**Results for crystals of space group P6_3/mmc: density, formation energy and mean nearest-neighbour distance**

We calculate the density, formation energy and mean nearest-neighbour distance of 9 crystals of space group P6_3/mmc with PET-OMat-S, using UPET, and collect the values in the table below.

| crystal | density (g/cm³) | formation energy (eV/atom) | mean nearest-neighbour distance (Å) |
|---|---|---|---|
| TaC | 12.1 | -0.462 | 2.1423 |
| ScTaC2 | 8.8 | -0.567 | 2.2566 |
| Zr3CN2 | 7.0 | -1.433 | 2.3033 |
| Co2Pd | 9.7 | 0.198 | 2.4572 |
| Mn3Ga | 8.0 | -0.053 | 2.4812 |
| YGaAu | 9.3 | -0.810 | 2.8004 |
| Ti2AlSn | 5.4 | -0.168 | 2.8640 |
| LiAg3 | 8.0 | -0.153 | 2.8661 |
| Ba3LiN | 3.5 | -0.259 | 3.0247 |

TaC has the highest density in the table, 12.1 g/cm³, and Ba3LiN has the lowest, 3.5 g/cm³. The table shows a general tendency for the mean nearest-neighbour distance to decrease as the density increases, although not in every case. YGaAu and Zr3CN2 go against this tendency: YGaAu has the higher density (9.3 g/cm³ against 7.0 g/cm³), yet its mean nearest-neighbour distance is larger (2.8004 Å against 2.3033 Å). Likewise, Co2Pd has a higher density than ScTaC2 (9.7 g/cm³ versus 8.8 g/cm³) and still has a mean nearest-neighbour distance that is larger, with 2.4572 Å against 2.2566 Å.